**Values of lattice thermal conductivity at 300 K, minimum optical phonon frequency and formation energy for crystals that contain mercury**

This table lists the lattice thermal conductivity at 300 K, minimum optical phonon frequency and formation energy of 6 crystals that contain mercury, calculated with r2SCAN in the unnamed code.

```
crystal      structure  lattice thermal conductivity at 300 K (W/(m K))  min. optical phonon at Γ (cm⁻¹)  formation energy (eV/atom)
Hg5Te4Se           R3m                                             0.70                               15                      -0.200
AlAgHg2Te4       I-42m                                             0.86                               23                      -0.317
HgCdTe2         Pmc2_1                                             1.02                               18                      -0.373
Cd5HgTe4Se2       P3m1                                             1.69                               17                      -0.551
MgHg2S3           Imm2                                             1.29                               25                      -0.701
MgHgSe2          I-42d                                             0.93                               28                      -0.849
```

The formation energy ranges from -0.849 eV/atom for MgHgSe2 up to -0.200 eV/atom for Hg5Te4Se. There is a general tendency here: the minimum optical phonon frequency is mostly lower where the formation energy is higher. Compare AlAgHg2Te4 with Cd5HgTe4Se2. Although the formation energy of AlAgHg2Te4 is higher (-0.317 eV/atom against -0.551 eV/atom), its minimum optical phonon frequency is higher, at 23 cm⁻¹ against 17 cm⁻¹.